Crystals that contain oxygen: calculated mean nearest-neighbour distance and density

For 9 crystals that contain oxygen, the mean nearest-neighbour distance and density given below were obtained from revPBE+D3 calculations performed in SIESTA. Unlike the other quantities, the mean atomic mass is obtained from the formula rather than from the calculations.

```
crystal,mean nearest-neighbour distance (Å),density (g/cm³),mean atomic mass (u)
Lu2O3 (P-3m1),2.24,10.158,79.6
La2O3 (P-3m1),2.44,6.574,65.2
Cu2O (Pn-3m),1.86,5.958,47.7
NaInO2 (R-3m),2.30,5.394,42.5
Ga2O3 (C2/m),1.89,5.701,37.5
AlGa3O6 (Cm),1.88,5.264,33.2
MgZnO2 (P3m1),2.00,4.107,30.4
Al3GaO6 (Cm),1.83,4.199,24.7
MgSiO3 (R32),1.86,3.732,20.1
```

In most cases, the mean atomic mass is higher where the density is higher. Ga2O3 and NaInO2 depart from this tendency. Ga2O3 has the higher density (5.701 g/cm³ against 5.394 g/cm³), yet its mean atomic mass (37.5 u) is lower than that of NaInO2 (42.5 u). The lower density of NaInO2 relative to Ga2O3, despite its heavier atoms, follows entirely from its volume per atom, 13.069 Å³ compared with 10.919 Å³. The density of Lu2O3, 10.158 g/cm³, is the highest density in the set. At the other end lies MgSiO3, with 3.732 g/cm³.